For 10 crystals of space group P6_3/mmc, the table shows the density, volume per atom and density of states near the Fermi level. These were obtained from HSEsol calculations in the unnamed plane-wave code.

```
crystal,density (g/cm³),volume per atom (Å³),DOS within 0.2 eV of the Fermi level (states/eV per atom)
Sc2GaC,4.218,16.9,0.35
Ti2AlN,4.483,12.7,0.35
Ti2S,4.616,15.3,0.41
Cr2AlN,5.232,11.5,0.32
Zr2S,6.026,19.7,0.30
Cu3Ge,8.901,12.3,0.22
Cu3Pd,10.036,12.3,0.24
Hf2S,11.378,18.9,0.31
Hf2GaC,11.407,16.0,0.21
Cu3Au,12.459,12.9,0.24
```

As a tendency, the density is lower in crystals whose density of states near the Fermi level is higher. This does not hold for every pair. Hf2S does not fit the pattern when set beside Cu3Ge. Its density of states near the Fermi level is higher (0.31 states/eV per atom against 0.22 states/eV per atom). Its density is higher (11.378 g/cm³ against 8.901 g/cm³). The density is highest for Cu3Au, with 12.459 g/cm³. It is lowest for Sc2GaC, with 4.218 g/cm³.